## Table of maximum gap near the Fermi level and substitution energy for arsenic-doped crystals that contain tellurium

The table below lists the maximum gap near the Fermi level and substitution energy of 6 arsenic-doped crystals that contain tellurium, calculated with PBEsol in SIESTA.

| crystal | crystal structure | defect | max. gap near the Fermi level (eV) | substitution energy (eV) |
|---|---|---|---|---|
| Zn2BeHgTe4 | Pmm2 | As-doped, cell of 32 atoms | 1.10 | 0.7 |
| BeTe | wurtzite | As-doped, cell of 36 atoms | 2.58 | 1.1 |
| Mg4Te3Se | P-4m2 | As-doped, cell of 32 atoms | 1.78 | 2.7 |
| ZnCd2Te2Se | P3m1 | As-doped, cell of 24 atoms | 0.67 | 1.8 |
| Pb5Te2Se2S | R3m | As-doped, cell of 30 atoms | 0.31 | 1.2 |
| KLiTe | P4/nmm | As-doped, −1% biaxial strain in the (001) plane, cell of 24 atoms | 2.11 | 2.5 |

As-doped Mg4Te3Se has the highest substitution energy in the table, at 2.7 eV, and As-doped Zn2BeHgTe4 the lowest, at 0.7 eV. The substitution energy and the maximum gap near the Fermi level vary largely independently of each other across the table. Defect energies are given for neutral defects, with atoms exchanged with the pure elements.